This table covers gap between filled and empty levels and maximum atomic spin moment for 9 point defects in crystals that contain oxygen. The numbers come from calculations. They were run in Quantum ESPRESSO with PBEsol.

```json
[
  {"crystal": "MnMoO4", "crystal structure": "P2/c", "defect": "Ga-doped, cell of 24 atoms", "gap between filled and empty levels (eV)": 0.000, "max. spin moment of an atom (μB)": 3.646},
  {"crystal": "BaO2", "crystal structure": "I4/mmm", "defect": "25% F", "gap between filled and empty levels (eV)": 0.000, "max. spin moment of an atom (μB)": 0.717},
  {"crystal": "Al2SiO5", "crystal structure": "Pnma", "defect": "Al vacancy (4-fold site), cell of 31 atoms", "gap between filled and empty levels (eV)": 0.105, "max. spin moment of an atom (μB)": 0.592},
  {"crystal": "ScGa2InO6", "crystal structure": "R3", "defect": "16.7% N", "gap between filled and empty levels (eV)": 0.218, "max. spin moment of an atom (μB)": 0.573},
  {"crystal": "AlGaO3", "crystal structure": "R-3", "defect": "16.7% N", "gap between filled and empty levels (eV)": 0.304, "max. spin moment of an atom (μB)": 0.558},
  {"crystal": "GeC3O8", "crystal structure": "C2", "defect": "12.5% N", "gap between filled and empty levels (eV)": 0.543, "max. spin moment of an atom (μB)": 0.435},
  {"crystal": "MgSO4", "crystal structure": "Pnma", "defect": "6.25% N", "gap between filled and empty levels (eV)": 0.837, "max. spin moment of an atom (μB)": 0.428},
  {"crystal": "ZnCdSiO4", "crystal structure": "I2_12_12_1", "defect": "Al-doped, cell of 28 atoms", "gap between filled and empty levels (eV)": 0.000, "max. spin moment of an atom (μB)": 0.139},
  {"crystal": "Li2BiAsO6", "crystal structure": "R3", "defect": "Si-doped, cell of 40 atoms", "gap between filled and empty levels (eV)": 0.000, "max. spin moment of an atom (μB)": 0.136}
]
```

The maximum atomic spin moment and the gap between filled and empty levels show no clear relation in this table.